This table gives Young's modulus and formation energy for 6 crystals of space group C2, all values calculated with LDA in CP2K.

```
crystal	Young's modulus (GPa)	formation energy (eV/atom)
Cd2AsP3	71.9	-0.06
BPS2O2	111.9	-1.36
Al2GaAg3Se6	53.8	-0.49
Cd2Sn2AsP3	82.3	-0.07
Sn2CO6	50.3	-1.43
Cd2As3P	62.3	-0.03
```

Here formation energy gives no clear indication of Young's modulus. The Young's modulus ranges from 50.3 GPa for Sn2CO6 to 111.9 GPa for BPS2O2.